Table of minimum direct gaps: crystals that contain silver

I used VASP with LAK to calculate the minimum direct gaps of the 15 crystals that contain silver in this table. Before these calculations I had relaxed all crystal structures with r2SCAN. The mean atomic mass column comes straight from the formula, not from the calculations.

| crystal | structure | mean atomic mass (u) | minimum direct gap (eV) |
|---|---|---|---|
| AlAgHg2Te4 | I-42m | 131 | 0.6 |
| CuAgI2 | I4/mcm | 106 | 0.7 |
| In3AgP2Se2 | P-4m2 | 84 | 0.8 |
| GaAgTe2 | I-42d | 108 | 0.9 |
| Ag3AsS4 | I-42m | 66 | 1.1 |
| AgSbSeS | R3m | 85 | 1.1 |
| Ag3SeNO3 | R3c | 58 | 1.2 |
| GaInAg2S4 | I-42m | 66 | 1.2 |
| Na5AgTe3 | P-62m | 67 | 1.3 |
| NaAgO | I4/mmm | 49 | 1.8 |
| AlGaAg2S4 | I-42m | 55 | 1.9 |
| Zn2AgBO4 | I-42m | 39 | 2.1 |
| Li3AgSe2 | R-3m | 48 | 2.3 |
| Ta8Ag2O21 | C2/m | 64 | 2.8 |
| AgC2N3 | Cmcm | 29 | 3.7 |

Of all entries, AgC2N3 comes out with the largest minimum direct gap (3.7 eV). The smallest minimum direct gap is that of AlAgHg2Te4, at 0.6 eV. As a rule in this table, a larger minimum direct gap goes together with a lower mean atomic mass.

I note Ta8Ag2O21 against NaAgO as an exception: the minimum direct gap is 2.8 eV vs. 1.8 eV, so the minimum direct gap of Ta8Ag2O21 is larger, while its mean atomic mass, 64 u, is higher than the 49 u I get for NaAgO. Mean minimum direct gap: 0.9 eV for the 3 crystals that contain tellurium, 1.7 eV for the others.

These calculations do not tell me whether all of these crystals can be made. Some of them exist only on paper.